**Crystals that contain arsenic: estimated Vickers hardness, Debye temperature and elastic constant C11**

Below are the estimated Vickers hardness, Debye temperature and elastic constant C11 of 13 crystals that contain arsenic. They come from PET-OMAD-S calculations in UPET. Mean atomic masses are taken from the formula alone.

| crystal | estimated Vickers hardness (GPa) | elastic Debye temperature (K) | mean atomic mass (u) | C11 (GPa) |
|---|---|---|---|---|
| Ga2AsP (I-42d) | 6 | 351.4 | 61.34 | 107.58 |
| AlIn4As5 (R3m) | 4 | 245.9 | 86.09 | 95.21 |
| Al3Ga2In2As7 (I-4m2) | 5 | 293.5 | 69.61 | 111.19 |
| AlAs (Pa-3) | 6 | 369.6 | 50.95 | 113.72 |
| In8As4PN3 (R3m) | 4 | 240.1 | 80.70 | 103.30 |
| GaAl3As4 (R3m) | 5 | 347.9 | 56.29 | 122.89 |
| In3As2N (I-4m2) | 4 | 254.3 | 84.72 | 123.29 |
| Ga5AsP2N2 (R3m) | 7 | 400.9 | 51.35 | 158.97 |
| Al4Sb3As (R3m) | 4 | 291.1 | 68.52 | 97.41 |
| Al6SbAs4P (P3m1) | 5 | 347.6 | 51.19 | 110.78 |
| AlIn4Sb4As (R3m) | 4 | 216.7 | 104.82 | 82.95 |
| Ga4In3Sb2As5 (R3m) | 4 | 241.4 | 88.68 | 87.80 |
| AlIn4As5 (I-4m2) | 4 | 245.3 | 86.09 | 96.04 |

A trend links the two properties. When the estimated Vickers hardness is higher, the Debye temperature is usually higher as well. On average, the Debye temperature is 248.2 K for the 7 crystals that contain indium. For the rest, it is 351.4 K.